# Calculated maximum zone-centre phonon frequency without LO shift, elastic constant C13 and elastic constant C33 for crystals that contain calcium

Below are the maximum zone-centre phonon frequency without LO shift, elastic constant C13 and elastic constant C33 of 7 crystals that contain calcium. Each value was computed with PET-OMat-S in UPET.

| crystal | max. phonon at Γ, no LO shift (cm⁻¹) | C13 (GPa) | C33 (GPa) |
|---|---|---|---|
| CaIn2Si2 (P4mm) | 352.1 | 27 | 68.1 |
| Ba2CaSi6 (P-3m1) | 417.8 | 32 | 64.8 |
| Na4Ca2CS2 (P4/mmm) | 351.2 | 15 | 31.7 |
| CaZrNi6B (P4mm) | 482.9 | 138 | 170.0 |
| CaAl2Si2 (P4mm) | 383.3 | 29 | 70.9 |
| Ca6SbPN2 (P4/mmm) | 471.6 | 21 | 131.6 |
| CaGa2Si2 (P4mm) | 312.1 | 27 | 56.7 |

Crystals with a higher elastic constant C33 tend to have a higher maximum zone-centre phonon frequency without LO shift. The tendency does not hold for CaIn2Si2 and Ba2CaSi6. The elastic constant C33 of CaIn2Si2, 68.1 GPa, is higher than that of Ba2CaSi6, 64.8 GPa, but its maximum zone-centre phonon frequency without LO shift, 352.1 cm⁻¹, is lower than the 417.8 cm⁻¹ of Ba2CaSi6. No crystal in the table exceeds the maximum zone-centre phonon frequency without LO shift of CaZrNi6B, which is 482.9 cm⁻¹, and none falls below that of CaGa2Si2, which is 312.1 cm⁻¹. Of the crystals in the table, 4 contain silicon. Their mean maximum zone-centre phonon frequency without LO shift is 366.3 cm⁻¹, against 435.2 cm⁻¹ for the remaining crystals. Replacing one element by the element below it in the same group does not shift the maximum zone-centre phonon frequency without LO shift in a fixed direction: CaAl2Si2 383.3 cm⁻¹, CaGa2Si2 312.1 cm⁻¹, CaIn2Si2 352.1 cm⁻¹.